Computed density of states near the Fermi level and Fermi velocity of selected crystals of three elements

The density of states near the Fermi level and Fermi velocity of 13 crystals of three elements were computed with FLEUR, using LDA, and are shown in the following table. Before these calculations, all structures were relaxed with PBEsol. The mean atomic mass in the table is not a result of the calculations. It follows directly from the formula.

```
crystal                DOS within 0.2 eV of the Fermi level (states/eV per atom)  mean atomic mass (u)  mean Fermi velocity (×10⁵ m/s)
HfMoC (R3m)                                                                 0.65                 95.48                           3.301
TiCuRu2 (P4/mmm)                                                            1.14                 78.39                           3.319
VNiPt (Imm2)                                                                0.79                101.57                           3.635
AlCuIr (half-Heusler)                                                       0.45                 94.25                           4.965
GaTlTe2 (P4/mmm)                                                            0.57                132.33                           5.067
TiTaW2 (P4/mmm)                                                             1.18                149.12                           5.100
InAuSb2 (P3m1)                                                              0.52                138.83                           6.532
MgNiSb (half-Heusler)                                                       0.47                 68.25                           6.843
LaInAu2 (Heusler)                                                           0.50                161.92                           7.422
YPt2Sn (Heusler)                                                            0.50                149.44                           7.516
TlSbTe2 (P4/mmm)                                                            0.58                145.34                           7.523
MgPtSb (half-Heusler)                                                       0.41                113.72                           7.918
BSi2N (Pmm2)                                                                0.18                 20.25                           8.109
```

No crystal in the table exceeds the density of states near the Fermi level of TiTaW2, which is 1.18 states/eV per atom, and none falls below that of BSi2N, which is 0.18 states/eV per atom. On the whole, a higher Fermi velocity goes together with a lower density of states near the Fermi level in this table.

The tendency does not hold for TlSbTe2 and AlCuIr. With 7.523 ×10⁵ m/s against 4.965 ×10⁵ m/s, TlSbTe2 has the higher Fermi velocity, but with 0.58 states/eV per atom against 0.45 states/eV per atom, its density of states near the Fermi level is higher. HfMoC and TiCuRu2 have nearly the same Fermi velocity (3.301 ×10⁵ m/s and 3.319 ×10⁵ m/s) but clearly different density of states near the Fermi level (0.65 states/eV per atom and 1.14 states/eV per atom).